The values of lattice parameter a, band gap and density below were calculated, not measured. They cover 9 crystals of space group P-43m that contain selenium and were obtained with LDA in VASP 6.6.1.

| crystal | a (Å) | band gap (eV) | density (g/cm³) |
|---|---|---|---|
| ZnBe3Se4 | 5.22 | 2.487 | 4.767 |
| Zr3HfSe8 | 6.48 | 0.362 | 6.603 |
| CdHg3Se4 | 6.07 | 0.000 | 7.644 |
| Cd4Te3Se | 6.32 | 0.471 | 5.985 |
| Hg4Te3Se | 6.36 | 0.000 | 8.143 |
| Zn3BeSe4 | 5.46 | 1.911 | 5.323 |
| ZnCd3Se4 | 5.91 | 0.581 | 5.777 |
| Zn4Te3Se | 5.90 | 1.040 | 5.844 |
| Zn3HgSe4 | 5.70 | 0.571 | 6.382 |

Of all entries, Zr3HfSe8 has the largest lattice parameter a (6.48 Å). ZnBe3Se4 has the smallest (5.22 Å). Crystals with a larger band gap mostly have a smaller lattice parameter a. The tendency does not hold for Zr3HfSe8 and CdHg3Se4. Zr3HfSe8 has a larger band gap (0.362 eV vs. 0.000 eV). Its lattice parameter a is nonetheless larger (6.48 Å vs. 6.07 Å). The lattice parameter a increases steadily along Zn4Te3Se 5.90 Å, Cd4Te3Se 6.32 Å, Hg4Te3Se 6.36 Å. Only one element changes, going down its group.